# Table of lattice parameter a, lattice parameter b and maximum zone-centre phonon frequency without LO shift for crystals of space group P2/m

This page collects the calculated lattice parameter a, lattice parameter b and maximum zone-centre phonon frequency without LO shift of 6 crystals of space group P2/m, obtained with LDA in VASP.

```
crystal    a (Å)   b (Å)  max. phonon at Γ, no LO shift (cm⁻¹)
CuSbI4      6.66  4.0891                                   167
CuSbCl4     5.88  3.7005                                   288
GaInCu2O4   5.41  3.1011                                   706
ZrSi3O8     4.31  2.8004                                   931
CuSbBr4     6.20  3.8546                                   195
Si3Ge       6.68  3.8632                                   497
```

The highest maximum zone-centre phonon frequency without LO shift belongs to ZrSi3O8 at 931 cm⁻¹, the lowest maximum zone-centre phonon frequency without LO shift to CuSbI4 at 167 cm⁻¹. In most cases, a crystal with a higher maximum zone-centre phonon frequency without LO shift has a smaller lattice parameter b. Compare Si3Ge and CuSbCl4: the maximum zone-centre phonon frequency without LO shift of Si3Ge is higher (497 cm⁻¹ against 288 cm⁻¹), but its lattice parameter b is larger (3.8632 Å against 3.7005 Å). The 3 crystals that contain antimony have a mean maximum zone-centre phonon frequency without LO shift of 217 cm⁻¹, the others one of 711 cm⁻¹. Down the group, the maximum zone-centre phonon frequency without LO shift falls step by step: CuSbCl4 288 cm⁻¹, CuSbBr4 195 cm⁻¹, CuSbI4 167 cm⁻¹.